For 9 crystals of two elements, the densities of states near the Fermi level were calculated with optB88-vdW, using Quantum ESPRESSO. The results are collected in the table that follows. All structures entered the calculations already relaxed, the relaxation having been done with PBE. The column for mean atomic mass stands apart from the others, since it is obtained from the formula alone.

\begin{tabular}{lrr}
\hline
crystal & DOS within 0.2 eV of the Fermi level (states/eV per atom) & mean atomic mass (u) \\
\hline
TiW (Cmme) & 1.41 & 115.85 \\
MoN (NiAs type) & 0.85 & 54.98 \\
TaW (Cmme) & 0.69 & 182.39 \\
NbW (Cmme) & 0.63 & 138.37 \\
Cu3Pt (Cu3Au type) & 0.41 & 96.43 \\
ZrN (NiAs type) & 0.32 & 52.62 \\
Ag3Bi (Cu3Au type) & 0.31 & 133.15 \\
Ag3Au (Cu3Au type) & 0.28 & 130.15 \\
TaN (NiAs type) & 0.17 & 97.48 \\
\hline
\end{tabular}

The highest density of states near the Fermi level in the table belongs to TiW (1.41 states/eV per atom), the lowest to TaN (0.17 states/eV per atom). The mean atomic mass does not appear to follow the density of states near the Fermi level in any recognisable way here. Those 3 crystals that contain tungsten average 0.91 states/eV per atom in density of states near the Fermi level, while the remaining ones average 0.39 states/eV per atom.